# Crystals that contain hydrogen and their minimum direct gaps

The table that follows gathers 9 crystals that contain hydrogen together with their minimum direct gaps. The values are not measured but calculated, with PBEsol as implemented in GPAW. The geometries come from an earlier relaxation with r2SCAN. The column of mean atomic masses stands apart from the others: its values follow from the composition alone.

\begin{tabular}{lrr}
\hline
crystal & minimum direct gap (eV) & mean atomic mass (u) \\
\hline
CaH2 (Pnma) & 3.56 & 14.0 \\
MgHF (P4/nmm) & 1.02 & 14.8 \\
CaHF (P4/nmm) & 2.40 & 20.0 \\
SrHF (P4/nmm) & 2.60 & 35.9 \\
InHO2 (Pmn2\_1) & 1.90 & 37.0 \\
CdH2 (rutile) & 1.72 & 38.1 \\
SnH5CI3N2 (Amm2) & 0.72 & 45.4 \\
BaAsH (R3m) & 1.04 & 71.1 \\
PbHBrO (Pnma) & 3.03 & 76.0 \\
\hline
\end{tabular}

- Of the crystals in the table, CaH2 has the largest minimum direct gap, 3.56 eV, and SnH5CI3N2 the smallest, 0.72 eV.
- I can see no clear relation between mean atomic mass and minimum direct gap in this table.
- A steady rise of the minimum direct gap appears in the series MgHF 1.02 eV, CaHF 2.40 eV, SrHF 2.60 eV, in which only one element changes, moving down a group.